### Films with (001) faces that contain nitrogen and their calculated density of states near the Fermi level and work function

For this numerical experiment the density of states near the Fermi level and work function of 15 films with (001) faces that contain nitrogen were calculated with PBEsol, using GPAW, and the results are collected in the following table.

| crystal | crystal structure | film | DOS within 0.2 eV of the Fermi level (states/eV per atom) | work function (eV) |
|---|---|---|---|---|
| Hf3PCN(001) | – | 14 Å, P at the surface | 0.50 | 4.561 |
| ZrTiN2(001) | Pmmn | 12.4 Å | 0.49 | 3.005 |
| Hf2NbN3(001) | Cmcm | 4.5 Å | 0.48 | 3.173 |
| Hf2Ti3N5(001) | Immm | 22.9 Å | 0.45 | 3.607 |
| Ti2NbCN2(001) | Immm | 4.6 Å | 0.44 | 3.111 |
| Ti2NbN3(001) | Immm | 18.2 Å | 0.43 | 3.457 |
| Ti4NbN5(001) | Immm | 22.6 Å | 0.42 | 3.083 |
| TiN(001) | rock salt | 16.8 Å | 0.41 | 2.976 |
| Ti3CN2(001) | I4/mmm | 19.1 Å | 0.34 | 3.033 |
| Ti7C2N5(001) | C2/m | 13.2 Å | 0.34 | 3.044 |
| Zr2HfN3(001) | I4/mmm | 6.8 Å | 0.33 | 2.155 |
| Sc3Ti2N5(001) | – | 11 Å, Ti at the surface | 0.31 | 3.098 |
| TaSeN(001) | P2_1/c | 8.4 Å | 0.11 | 5.635 |
| Al3B2N5(001) | – | 10 Å, B at the surface | 0.10 | 7.126 |
| ScN(001) | rock salt | 8.9 Å | 0.02 | 3.555 |

Across this table, the density of states near the Fermi level and the work function show no clear relation to each other. The calculated density of states near the Fermi level reaches its largest value for Hf3PCN(001), namely 0.50 states/eV per atom, and its smallest for ScN(001), namely 0.02 states/eV per atom.